**Table of c-axis Drude plasma energy and c-axis product of resistivity and mean free path for crystals of space group P-6m2 that contain silver**

We calculated c-axis Drude plasma energy and c-axis product of resistivity and mean free path for 11 crystals of space group P-6m2 that contain silver. The method was PBE. The program was VASP 6.6.1. The results are listed below. Mean atomic masses were not calculated by the method. They are taken from the formula.

```
crystal,mean atomic mass (u),c-axis Drude plasma energy (eV),c-axis product of resistivity and mean free path (×10⁻¹⁶ Ω m²)
Al3Ag,47,8.9,8.19
In3Ag,113,8.1,9.84
CdAg,110,7.8,11.66
Cu2AgSn,88,7.7,8.25
Al2NiAg,55,7.3,9.86
Al2CuAg,56,6.6,11.81
AgSn3,116,6.0,13.19
Co2CuAg,72,5.6,13.85
AlCo2Ag,63,4.8,11.36
TiCo2Ag,68,3.4,16.05
TiAl2Ag,52,2.1,39.82
```

Crystals with a higher c-axis Drude plasma energy mostly have a smaller c-axis product of resistivity and mean free path. CdAg and Al2NiAg run against this tendency. The c-axis Drude plasma energy of CdAg is higher, at 7.8 eV against 7.3 eV. Yet its c-axis product of resistivity and mean free path is larger, at 11.66 ×10⁻¹⁶ Ω m² against 9.86 ×10⁻¹⁶ Ω m². The c-axis Drude plasma energy ranges from 2.1 eV for TiAl2Ag to 8.9 eV for Al3Ag. For the 3 crystals that contain cobalt, the c-axis Drude plasma energy averages 4.6 eV. For all others it averages 6.8 eV.